Using FLEUR MaX-R8.1 with PBE, the band gaps were calculated for 16 crystals that contain magnesium, and the table below presents them side by side. It should be kept in mind that the geometries come from a prior relaxation with LDA. The mean atomic mass requires no calculation of the crystal at all, since it follows from the formula.

| crystal | structure | mean atomic mass (u) | band gap (eV) |
|---|---|---|---|
| MgPtPb | Imma | 142.19 | 0.0 |
| MgHgSe2 | P3m1 | 95.71 | 0.4 |
| MgAg2 | Immm | 80.02 | 0.0 |
| MgTe | wurtzite | 75.95 | 2.6 |
| Mg2Cu3Au | R-3m | 72.70 | 0.0 |
| MgCd3O4 | P3m1 | 53.19 | 0.2 |
| MgZnCu | Imma | 51.08 | 0.0 |
| Mg2ZnCu3 | R-3m | 50.77 | 0.0 |
| MgZn | WC type | 44.84 | 0.0 |
| Mg2Zn3O5 | Cm | 32.47 | 1.7 |
| MgZnO2 | R-3m | 30.42 | 2.9 |
| MgZnF4 | Cmmm | 27.61 | 5.2 |
| MgTiO3 | I4/mcm | 24.03 | 2.2 |
| ScAlMgO4 | Imma | 22.89 | 4.3 |
| MgO | Pm-3n | 20.15 | 3.0 |
| MgO | P4_2/mnm | 20.15 | 3.6 |

Among the crystals in the table, 3 contain copper. Their mean band gap is 0.0 eV, whereas the mean for the others is 2.0 eV. On the whole, the band gap and the mean atomic mass move in opposite directions: where the band gap is larger, the mean atomic mass is mostly lower, with some exceptions. MgTe and MgZn run against this tendency. MgTe has the larger band gap (2.6 eV against 0.0 eV), while its mean atomic mass of 75.95 u is higher than the 44.84 u of MgZn.